Below you'll find the elastic constant C13, bulk modulus and elastic constant C11 of 12 crystals of space group R3m. Everything was calculated in the unnamed code at the PBEsol level.

| crystal | C13 (GPa) | bulk modulus (GPa) | C11 (GPa) |
|---|---|---|---|
| Ta2AlC | 131.1 | 206.3 | 372 |
| Zn3CdSiSnO8 | 134.1 | 165.4 | 216 |
| Ga3In2N5 | 88.1 | 159.9 | 274 |
| MgZn4O5 | 93.9 | 139.4 | 215 |
| ZrNbSn2O6 | 107.3 | 134.7 | 209 |
| Zr2CoAuSn2 | 86.7 | 132.2 | 214 |
| Ti2CoCuSb2 | 92.9 | 131.5 | 204 |
| ZnInAsSe | 34.3 | 57.6 | 98 |
| MgZnSe2 | 35.6 | 54.8 | 87 |
| Al2GaInSb4 | 27.1 | 49.9 | 90 |
| InAlSb2 | 26.8 | 47.8 | 85 |
| Cd2PCl | 15.2 | 33.0 | 70 |

The highest bulk modulus in the table belongs to Ta2AlC, at 206.3 GPa, and the lowest to Cd2PCl, at 33.0 GPa. There's a general trend here: the higher the bulk modulus, the higher the elastic constant C11, more or less. It doesn't hold for Zn3CdSiSnO8 compared with Ga3In2N5. Its bulk modulus is higher (165.4 GPa against 159.9 GPa), yet its elastic constant C11, at 216 GPa, is lower than that of Ga3In2N5, at 274 GPa.